### Computed maximum atomic spin moment and gap between filled and empty levels for a set of point defects in crystals that contain bromine

The following table collects maximum atomic spin moment and gap between filled and empty levels for 8 point defects in crystals that contain bromine. These are calculated values, obtained with LDA using CP2K. Before these calculations, the structures had been relaxed with another method, r2SCAN.

| crystal | crystal structure | defect | max. spin moment of an atom (μB) | gap between filled and empty levels (eV) |
|---|---|---|---|---|
| K2BrClO6 | R3m | Cl vacancy, cell of 69 atoms | 0.4 | 1.06 |
| KBr | CsCl type | Se-doped, cell of 32 atoms | 0.8 | 0.00 |
| ZnH8Br2N4 | C2/m | N-on-Br antisite, cell of 30 atoms | 1.9 | 0.82 |
| Cs3BrCl2 | P-3m1 | O-doped, cell of 24 atoms | 1.0 | 0.20 |
| NiBr2 | – | S-doped, sheet, cell of 36 atoms | 1.3 | 0.00 |
| CsAg2Br3 | Cmcm | S-doped, cell of 24 atoms | 0.4 | 0.07 |
| Cs2ZrI3Br3 | R3m | Zr vacancy, cell of 35 atoms | 1.0 | 0.20 |
| LaBr3 | P6_3/m | S-doped, cell of 24 atoms | 0.8 | 0.40 |

The gap between filled and empty levels and the maximum atomic spin moment seem to vary independently of each other in this table.